The table below gives the mean nearest-neighbour distance and maximum zone-centre phonon frequency without LO shift of 10 crystals of space group P6_3/mmc, calculated with PBEsol in the unnamed code.

```
crystal   mean nearest-neighbour distance (Å)  max. phonon at Γ, no LO shift (cm⁻¹)
LaGaAu                                  2.849                                 180.0
BaO                                     2.593                                 253.0
Zr4SiC3                                 2.351                                 633.1
SrCuN                                   2.348                                 276.7
YCuO2                                   1.917                                 729.7
Sn2SN2                                  2.267                                 571.1
ThRh2                                   2.772                                 154.7
RbScO2                                  2.234                                 589.9
Ta2Al3Ni                                2.564                                 552.2
Nb2InC                                  2.384                                 650.9
```

- The mean nearest-neighbour distance ranges from 1.917 Å for YCuO2 to 2.849 Å for LaGaAu.
- In most cases, a crystal whose maximum zone-centre phonon frequency without LO shift is higher has a smaller mean nearest-neighbour distance.
- One exception is Nb2InC. Its maximum zone-centre phonon frequency without LO shift of 650.9 cm⁻¹ is higher than the 571.1 cm⁻¹ of Sn2SN2, but its mean nearest-neighbour distance, 2.384 Å, is larger than that of Sn2SN2, 2.267 Å.